The following table gives calculated values of volume per atom, formation energy and effective electron mass for 16 crystals that contain magnesium. The calculations were carried out in CP2K 2026.2 at the LDA level. The mean atomic mass is included for comparison. It follows from the formula and is not an outcome of the calculations.

\begin{tabular}{lrrrrr}
\hline
crystal & structure & mean atomic mass (u) & volume per atom (Å³) & formation energy (eV/atom) & electron mass (mₑ) \\
\hline
MgCd4Te5 & R3m & 111.2 & 33.464 & -0.4603 & 0.07 \\
MgO & rock salt & 20.2 & 9.225 & -2.8568 & 0.34 \\
Mg2Zn2CdO5 & Cm & 37.2 & 12.353 & -1.9500 & 0.20 \\
MgGeS3 & R-3 & 38.6 & 18.473 & -0.7580 & 0.44 \\
Mg4PbTe4Se & R3m & 89.4 & 33.375 & -0.7086 & 0.65 \\
MgGeO3 & Pnma & 29.0 & 9.015 & -2.3168 & 0.38 \\
MgZnO2 & Cm & 30.4 & 11.637 & -2.1877 & 0.25 \\
Mg4I5Br3 & Cm & 81.0 & 30.156 & -1.5419 & 0.24 \\
Ca3MgC4N8 & R-3m & 19.0 & 12.980 & -1.0271 & 0.59 \\
MgH2O2 & P-3m1 & 11.7 & 7.553 & -1.9770 & 0.41 \\
Mg2ZnCdTe4 & Pm & 92.1 & 31.715 & -0.5901 & 0.12 \\
MgCdSn2P4 & I-4 & 62.3 & 24.299 & -0.1751 & 0.09 \\
Mg2AlAgSe4 & I-42m & 62.4 & 24.689 & -0.8801 & 0.15 \\
Mg4Te2SeS & Amm2 & 57.9 & 28.322 & -1.0231 & 0.19 \\
MgScGaO4 & Imma & 29.0 & 10.964 & -2.9481 & 0.34 \\
MgAg2SiSe4 & I-42m & 73.0 & 24.124 & -0.4404 & 0.10 \\
\hline
\end{tabular}

A general tendency emerges from the data, in that a larger volume per atom is usually found in crystals with a higher mean atomic mass. An exception to the trend appears when MgAg2SiSe4 is compared with Mg4Te2SeS. The mean atomic mass of MgAg2SiSe4, 73.0 u, is higher than that of Mg4Te2SeS, 57.9 u, and still its volume per atom is smaller, 24.124 Å³ against 28.322 Å³.

LDA usually gives volumes slightly smaller than measured, and so densities slightly too high.